Here are 6 crystals that contain tungsten. The columns show density, mean nearest-neighbour distance and effective electron mass. These are calculated values. The method is r2SCAN, and the program is VASP.

```
crystal    structure  density (g/cm³)  mean nearest-neighbour distance (Å)  electron mass (mₑ)
Mg6WSeO12        R-3            4.767                                 1.90                0.83
CaWPb2O6        I4/m            8.611                                 2.10                0.86
NaInW2O8         I-4            7.331                                 1.90                0.87
WSnO4          P2_13            6.141                                 1.85                4.34
HfWSi2O8        Imm2            7.743                                 1.80                1.89
Mg3ZnW4N8       C2/m           10.490                                 2.13                0.72
```

The mean nearest-neighbour distance and the effective electron mass tend to move in opposite directions. A larger mean nearest-neighbour distance usually comes with a smaller effective electron mass. An exception is CaWPb2O6 compared with Mg6WSeO12. Its mean nearest-neighbour distance is larger: 2.10 Å versus 1.90 Å. Its effective electron mass is larger: 0.86 mₑ versus 0.83 mₑ.